Here are the shear moduli of 6 crystals that contain cadmium, as obtained from SevenNet-0 calculations with SevenNet. The mean atomic mass is given by the composition, so it does not come out of the calculations.

```
crystal      structure  shear modulus (GPa)  mean atomic mass (u)
MgZn5Cd2Se8       P3m1                   17                  75.5
AlGa3Cd2S8          C2                   19                  51.2
In2Cd3GeO8          Cm                   27                  54.8
SrCaCdPt2         Imm2                   18                 126.1
Zn4CdO5            R3m                   31                  45.4
Cd3Hg3Se2S4         Cm                   13                 102.1
```

The extremes of the shear modulus are Zn4CdO5 at 31 GPa and Cd3Hg3Se2S4 at 13 GPa. There is a tendency for the mean atomic mass to be lower where the shear modulus is higher. In2Cd3GeO8 and AlGa3Cd2S8 go against this: the shear modulus of In2Cd3GeO8 is higher (27 GPa against 19 GPa), yet its mean atomic mass is higher (54.8 u against 51.2 u).